What this table holds is the minimum optical phonon frequency, lattice thermal conductivity at 300 K and maximum zone-centre phonon frequency without LO shift of 6 crystals that contain silicon. None of it is measured: every value comes from PET-MAD-S 1.6+D3(BJ) calculations run in UPET 0.3.1.

```
crystal           min. optical phonon at Γ (cm⁻¹)  lattice thermal conductivity at 300 K (W/(m K))  max. phonon at Γ, no LO shift (cm⁻¹)
SiC (wurtzite)                                261                                            498.1                                 835.3
TiSiC2 (R3m)                                  198                                            156.3                                 799.3
SiC (P6_3mc)                                  192                                            379.3                                 916.0
SiGeSn2O8 (Cmmm)                              133                                             27.8                                 839.3
SiSn2PbO8 (Cmmm)                              103                                             14.8                                 796.4
HfSiSn2O8 (Cmmm)                               85                                             14.9                                 828.8
```

SiC (wurtzite) comes out with the highest lattice thermal conductivity at 300 K in the table, 498.1 W/(m K), while SiSn2PbO8 has the lowest, 14.8 W/(m K). There is a tendency here: where the lattice thermal conductivity at 300 K is higher, the minimum optical phonon frequency is usually higher too. An exception is SiC (P6_3mc): its lattice thermal conductivity at 300 K is higher than that of TiSiC2 (379.3 W/(m K) against 156.3 W/(m K)), yet its minimum optical phonon frequency is lower (192 cm⁻¹ against 198 cm⁻¹).